**Computed maximum atomic spin moment and degree of spin polarisation near the Fermi level of crystals that contain cobalt**

For 10 crystals that contain cobalt, the table reports the maximum atomic spin moment and degree of spin polarisation near the Fermi level. These are calculated values: SIESTA was used with LDA throughout.

```
crystal     structure  max. spin moment of an atom (μB)  degree of spin polarisation (%)
MnCoPd2          C2/m                              3.33                            15.60
Fe4CoNiPt2        R3m                              2.92                            65.81
Mn2CoSb         F-43m                              2.77                            95.91
MnBe2Co       Heusler                              2.42                            20.52
MnCoNi2          Pmmm                              1.56                             4.70
MnCoB2          I-4m2                              1.29                            41.71
Fe2CoNiB2        Fmm2                              1.26                            31.86
MnCo3           P-6m2                              1.11                             8.21
FeCoB2         Pmc2_1                              0.78                            56.89
TiCo2Sn       Heusler                              0.66                            19.14
```

The highest degree of spin polarisation near the Fermi level in the table belongs to Mn2CoSb, at 95.91 %. The lowest belongs to MnCoNi2, at 4.70 %. The degree of spin polarisation near the Fermi level does not follow the maximum atomic spin moment in any clear way here.